**Point defects in crystals that contain aluminium: density of states near the Fermi level and distance to the site's neighbours**

This table lists the density of states near the Fermi level and distance to the site's neighbours of 14 point defects in crystals that contain aluminium. The values were calculated with r2SCAN in VASP 6.6.1.

| crystal | crystal structure | defect | DOS within 0.4 eV of the Fermi level (states/eV per atom) | mean distance to neighbours (Å) |
|---|---|---|---|---|
| ZrMn4Al8 | I4/mmm | 12.5% Ga | 0.551 | 2.8283 |
| AlSi2O6 | C222 | Ge-doped, cell of 36 atoms | 0.551 | 1.7278 |
| Al4RhRu3 | Im-3m | Ni-doped, cell of 32 atoms | 0.616 | 2.5701 |
| Ta3AlC2 | P6_3/mmc | 16.7% W | 0.295 | 2.1853 |
| TiAl3 | I4/mmm | 25% V | 0.378 | 2.7586 |
| AlRu | CsCl type | Sn-doped, cell of 32 atoms | 0.590 | 2.7690 |
| CaAl2 | cubic Laves | 25% Zr | 0.420 | 3.2426 |
| La3AlO | Pm-3m | N-doped, cell of 40 atoms | 0.594 | 2.4979 |
| Al5Mo | P6_322 | Si-doped, cell of 36 atoms | 0.202 | 2.7619 |
| Al3InC3 | P-6m2 | 16.7% Sn | 0.188 | 2.1604 |
| BaAl9Fe2 | P6/mmm | Mn-doped, cell of 24 atoms | 0.402 | 2.5071 |
| ZrAl3 | I4/mmm | 3.33% Zn | 0.258 | 2.9092 |
| Al4PN3 | P3m1 | Ge-doped, cell of 32 atoms | 0.131 | 2.3632 |
| AlPt3 | I4/mcm | Pb-doped, cell of 32 atoms | 0.508 | 2.8633 |

In this table, the density of states near the Fermi level and the distance to the site's neighbours are not clearly related.